The table lists the ionisation energy and minimum direct gap of 13 films that contain oxygen, calculated with PBEsol in GPAW 26.7.0. Before these runs, HSE06 relaxes each crystal structure.

| crystal | crystal structure | film | ionisation energy (eV) | minimum direct gap (eV) |
|---|---|---|---|---|
| BeO(101) | P4_2/mnm | 4.6 Å | 7.0 | 5.8 |
| SrTa2O6(11-20) | P-31m | 7.9 Å | 7.5 | 4.1 |
| HfO2(110) | P2_1/c | 10.8 Å | 6.0 | 3.9 |
| YTaO4(110) | C2/c | 14.2 Å | 5.4 | 3.8 |
| HfGeO4(101) | I4_1/a | 13.2 Å | 6.2 | 3.5 |
| Li2O(311) | antifluorite | 13.8 Å | 4.2 | 3.2 |
| TaGaO4(010) | P2/c | 16.7 Å | 7.5 | 3.1 |
| GaHO2(010) | Pnma | 5.9 Å | 7.4 | 3.0 |
| ZrGe2O6(10-10) | P-31m | 12.7 Å | 7.1 | 2.8 |
| TeO2(100) | P4_12_12 | 9.7 Å | 5.3 | 2.8 |
| TiO2(101) | I4_1/amd | 14.0 Å | 7.5 | 2.7 |
| ScVO4(101) | I4_1/a | 13.2 Å | 6.6 | 2.6 |
| NbAlO4(010) | P2_12_12 | 9.9 Å | 6.6 | 2.2 |

- At 5.8 eV, the minimum direct gap of BeO(101) is the largest in the set. NbAlO4(010) has the smallest, 2.2 eV.
- The ionisation energy gives no useful indication of the minimum direct gap here.
- BeO(101) and ZrGe2O6(10-10) agree closely in ionisation energy at 7.0 eV and 7.1 eV, but their minimum direct gaps of 5.8 eV and 2.8 eV are clearly apart.